Using CP2K, the change in volume per atom and substitution energy of the 17 zinc-doped crystals collected in this table were computed with LDA.

```
crystal      crystal structure                      defect  change in volume (%)  substitution energy (eV)
CaF2                  fluorite  Zn-doped, cell of 24 atoms                 -2.10                       5.8
GaAl3N4                     Pm  Zn-doped, cell of 32 atoms                  0.90                       4.6
CoNi3Si8                  Pmmm  Zn-doped, cell of 24 atoms                  3.79                       3.3
Al6As5P                     Pm  Zn-doped, cell of 24 atoms                 -0.31                       1.4
AlGaInP3                  P3m1  Zn-doped, cell of 36 atoms                 -0.46                       1.3
AlGaAsP                   Pmm2  Zn-doped, cell of 32 atoms                 -0.34                       1.2
BSb                zinc blende  Zn-doped, cell of 54 atoms                  1.73                       0.8
Al2Ga3As2P3                R3m  Zn-doped, cell of 30 atoms                 -0.35                       0.8
Ga3AlAs4                  Pmm2  Zn-doped, cell of 32 atoms                 -0.30                       0.7
NaAlSi                  P4/nmm  Zn-doped, cell of 24 atoms                 -0.43                       0.7
Al3BiSbAs                 P3m1  Zn-doped, cell of 24 atoms                 -0.80                       0.6
Al2Ni                CdI2 type  Zn-doped, cell of 27 atoms                 -0.31                       0.4
BiSb5Te6Se3                 Cm  Zn-doped, cell of 30 atoms                 -1.42                       0.3
GaInSb2                   P3m1  Zn-doped, cell of 36 atoms                 -1.56                       0.2
GaIn2SbAs2                P3m1  Zn-doped, cell of 24 atoms                 -1.06                       0.2
Al3BAs2P2                 P3m1  Zn-doped, cell of 32 atoms                  2.43                      -0.8
AlBSb2                     R3m  Zn-doped, cell of 28 atoms                  1.96                      -1.8
```

For these entries, knowing the change in volume per atom does not allow the substitution energy to be judged in any clear way. Of all entries, Zn-doped CaF2 has the smallest change in volume per atom at -2.10 %, whereas Zn-doped CoNi3Si8 reaches 3.79 %, the largest change in volume per atom listed. For each defect, the energy refers to a neutral defect and to atoms exchanged with the pure elements.